Comparing work function and density of states near the Fermi level across films that contain molybdenum

The table gives calculated values for 7 films that contain molybdenum. It shows the work function and density of states near the Fermi level. We used PBE in VASP 6.6.1 for all of them. The crystal structures were relaxed with PBEsol before these calculations.

| crystal | crystal structure | film | work function (eV) | DOS within 0.2 eV of the Fermi level (states/eV per atom) |
|---|---|---|---|---|
| MoB4(110) | Immm | 10.1 Å | 5.035 | 0.24 |
| MoSiGe(100) | Pnma | 9.3 Å | 4.887 | 0.52 |
| MoC(110) | zinc blende | 4.9 Å | 4.708 | 0.38 |
| Mo3Sn(0001) | P6_3/mmc | 4.7 Å | 4.649 | 0.79 |
| MoP2(100) | C2/m | 11.1 Å | 4.580 | 0.38 |
| WMo3N4(11-20) | P-6m2 | 7.1 Å | 4.309 | 0.59 |
| WMo(100) | Cmmm | 4.7 Å | 4.121 | 1.98 |

In most cases, a larger work function goes with a lower density of states near the Fermi level. There may be exceptions. MoSiGe(100) and MoP2(100) go against this trend. The work function of MoSiGe(100) is larger (4.887 eV against 4.580 eV). But its density of states near the Fermi level is higher (0.52 states/eV per atom against 0.38 states/eV per atom). The largest work function belongs to MoB4(110), with 5.035 eV. The smallest work function belongs to WMo(100), with 4.121 eV.